## Films that contain selenium: ionisation energy and surface energy

Table lists 12 films that contain selenium with ionisation energy and surface energy, calculated with PBEsol in VASP.

```
crystal,crystal structure,film,ionisation energy (eV),surface energy (J/m²)
ZnCdHg4Se6(010),Cm,12.8 Å,5.4,0.20
HgSe(110),zinc blende,6.5 Å,5.3,0.23
Pb4TeSe2S(100),I4/mmm,15.4 Å,4.3,0.24
Pb3Te2Se(110),I4/mmm,9.5 Å,4.5,0.26
Bi2Se2O(100),P4/nmm,4.0 Å,5.5,0.32
InCuSe2(110),I-42d,4.1 Å,5.3,0.36
MgZn2Se3(11-20),P3m1,8.1 Å,5.9,0.42
Al2Se3(010),Cc,13.4 Å,6.0,0.42
Pb3TeSeS(100),I4mm,6.5 Å,4.5,0.43
MgCdSeS(11-20),R3m,6.2 Å,5.9,0.48
Zn5SeS4(010),Cm,5.7 Å,5.9,0.53
Cs2Pt3Se2S2(110),Fmm2,5.6 Å,3.4,0.75
```

Cs2Pt3Se2S2(110) has the highest surface energy in the table, 0.75 J/m². ZnCdHg4Se6(010) has the lowest, 0.20 J/m². Ionisation energy and surface energy show no consistent trend here. Averaged over the 5 crystals that contain sulfur, the surface energy is 0.49 J/m². Over the rest it is 0.32 J/m².